Crystals that contain oxygen and their minimum direct gaps

Here we collect the minimum direct gaps of 7 crystals that contain oxygen. The values come from calculations with PBE0, run in VASP. All structures were first relaxed with PBE. The calculations here used those structures. The formula alone gives the mean atomic mass. No calculation is needed for it.

| crystal | mean atomic mass (u) | minimum direct gap (eV) |
|---|---|---|
| TiSnPb2O6 (R3m) | 67.7 | 4.83 |
| SiO2 (P6_222) | 20.0 | 8.31 |
| Rb3K3Ag2O2 (P-4m2) | 62.1 | 1.78 |
| Hf3TiO8 (C2/m) | 59.3 | 4.82 |
| MgZnCdO3 (P3m1) | 41.7 | 3.23 |
| SiO2 (P4_12_12) | 20.0 | 8.07 |
| Mg2HfTiO6 (P4mm) | 37.1 | 5.46 |

- In most cases, a larger minimum direct gap comes with a lower mean atomic mass.
- TiSnPb2O6 and MgZnCdO3 go against this trend. TiSnPb2O6 has the larger minimum direct gap of the two, 4.83 eV against 3.23 eV. Yet its mean atomic mass is higher: 67.7 u against 41.7 u.
- The minimum direct gap ranges from 1.78 eV for Rb3K3Ag2O2 to 8.31 eV for SiO2 (P6_222).